We calculated the band gap and maximum zone-centre phonon frequency without LO shift of 8 crystals of space group P-3m1 with PBE in Quantum ESPRESSO 7.5. The table reports the results.

\begin{tabular}{lrr}
\hline
crystal & band gap (eV) & max. phonon at Γ, no LO shift (cm⁻¹) \\
\hline
WMoN2 & 0.0 & 604.82 \\
MgZn2N2 & 0.2 & 415.16 \\
La2SeO2 & 2.5 & 375.09 \\
Zr2HfN3 & 0.0 & 509.34 \\
In2O3 & 0.6 & 485.74 \\
NbMoN2 & 0.0 & 581.00 \\
YSc2N3 & 0.0 & 605.14 \\
CsTlI2 & 2.9 & 64.11 \\
\hline
\end{tabular}

On the whole, the crystals with the larger band gap are those with the lower maximum zone-centre phonon frequency without LO shift. One exception is In2O3. Its band gap of 0.6 eV exceeds the 0.2 eV of MgZn2N2, but its maximum zone-centre phonon frequency without LO shift (485.74 cm⁻¹) is higher than that of MgZn2N2 (415.16 cm⁻¹). Of the crystals in the table, 5 contain nitrogen. Their band gap averages 0.0 eV, against 2.0 eV for the others.